# Screening films with (100) faces that contain oxygen by work function and density of states near the Fermi level

The table below lists the work function and density of states near the Fermi level of 13 films with (100) faces that contain oxygen, calculated with r2SCAN in the unnamed plane-wave code. The crystal structures used here had been relaxed beforehand with PBEsol.

| crystal | crystal structure | film | work function (eV) | DOS within 0.2 eV of the Fermi level (states/eV per atom) |
|---|---|---|---|---|
| TiO(100) | C2/m | 14.1 Å | 2.6 | 0.41 |
| Sr2FeClO3(100) | P4/nmm | 9.7 Å | 3.1 | 0.12 |
| Li10V3Cr2Al5O20(100) | – | 10 Å, Cr at the surface | 3.6 | 0.25 |
| TiWO4(100) | I-4m2 | 3.9 Å | 3.9 | 0.44 |
| La2Co2Se2O3(100) | I4/mmm | 4.0 Å | 4.6 | 0.40 |
| VWO4(100) | Cmmm | 13.2 Å | 4.7 | 0.30 |
| TiNbO4(100) | – | 13 Å, O at the surface | 4.7 | 0.43 |
| Co3Pd2PtO6(100) | C2/m | 9.8 Å | 4.9 | 0.39 |
| V2SeO3(100) | – | 9 Å, Se at the surface | 5.4 | 0.31 |
| V5Se2O8(100) | – | 11 Å, Se at the surface | 5.4 | 0.36 |
| VO2(100) | rutile | 6.8 Å | 6.0 | 0.35 |
| V2SO3(100) | – | 9 Å, S at the surface | 6.1 | 0.28 |
| VMnO4(100) | Cmmm | 12.6 Å | 6.6 | 0.25 |

The density of states near the Fermi level ranges from 0.12 states/eV per atom for Sr2FeClO3(100) to 0.44 states/eV per atom for TiWO4(100). The work function and the density of states near the Fermi level appear to vary independently here.